Calculations with MACE-MPA-0 in MACE 0.3.16 supply the bulk modulus, formation energy, transverse speed of sound and Poisson's ratio of 12 crystals that contain oxygen, and these values make up the table below.

| crystal | structure | bulk modulus (GPa) | formation energy (eV/atom) | transverse speed of sound (km/s) | Poisson's ratio |
|---|---|---|---|---|---|
| Cs2CuAgO2 | C2/m | 17.92 | −0.96 | 1.1 | 0.362 |
| KTe2O6 | Fd-3m | 97.29 | −1.35 | 3.3 | 0.286 |
| Ba2NaCu2AgO4 | P-1 | 41.43 | −1.50 | 1.6 | 0.355 |
| Ge3Sn9O16 | C222 | 61.38 | −1.59 | 1.9 | 0.350 |
| LiScPb2O6 | P-31m | 123.37 | −1.73 | 2.9 | 0.290 |
| BaAl2PbO6 | P4/mmm | 129.95 | −2.31 | 2.7 | 0.329 |
| Ba3Sn2O7 | I4/mmm | 110.62 | −2.41 | 3.0 | 0.267 |
| AlInB2O6 | R-3 | 181.98 | −2.55 | 4.7 | 0.270 |
| Y2GaInO6 | P-6m2 | 155.52 | −2.79 | 3.4 | 0.322 |
| ScTiInSiO7 | P1 | 130.72 | −2.92 | 3.6 | 0.324 |
| Y2TiSiO7 | Cm | 112.71 | −3.43 | 3.2 | 0.345 |
| Y2O3 | P2_1/m | 138.68 | −3.62 | 2.6 | 0.382 |

The formation energy is highest for Cs2CuAgO2, which reaches −0.96 eV/atom, and lowest for Y2O3, which has −3.62 eV/atom. The bulk modulus and the formation energy tend to move in opposite directions: where the bulk modulus is higher, the formation energy is mostly lower. Consider, as a counterexample, AlInB2O6 and Y2TiSiO7. The bulk modulus is 181.98 GPa for AlInB2O6 and 112.71 GPa for Y2TiSiO7, whereas the formation energy is −2.55 eV/atom and −3.43 eV/atom, so the formation energy of AlInB2O6 is higher despite its higher bulk modulus. If we separate the 3 crystals that contain yttrium from the rest, we find a mean formation energy of −3.28 eV/atom for them and of −1.92 eV/atom for the others. Whether each of these crystals can be made is not settled by calculations of this kind. Some of them exist only on paper.